# Band gap and effective electron mass across crystals that contain germanium

This table lists 7 crystals that contain germanium. For each one it gives the band gap and effective electron mass. All values were calculated with LDA in GPAW.

| crystal | band gap (eV) | electron mass (mₑ) |
|---|---|---|
| HfSi2Ge3N8 (C2) | 1.93 | 0.4 |
| Li4GeS2O2 (Cmcm) | 1.68 | 0.7 |
| YTaGe2O6 (Fm-3m) | 1.36 | 0.3 |
| GeSn2N4 (P2_1/m) | 0.77 | 0.2 |
| GeO (P4/nmm) | 0.70 | 0.3 |
| SiGeSn2N4 (Pmc2_1) | 0.58 | 0.3 |
| MgGeN2 (P3m1) | 0.33 | 0.1 |

For the band gap, the two ends are HfSi2Ge3N8 at 1.93 eV and MgGeN2 at 0.33 eV. Now compare the band gap with the effective electron mass. A larger band gap mostly comes with a larger effective electron mass. But look at GeSn2N4 and SiGeSn2N4. GeSn2N4 has the larger band gap, 0.77 eV against 0.58 eV. Yet its effective electron mass is smaller: 0.2 mₑ against 0.3 mₑ.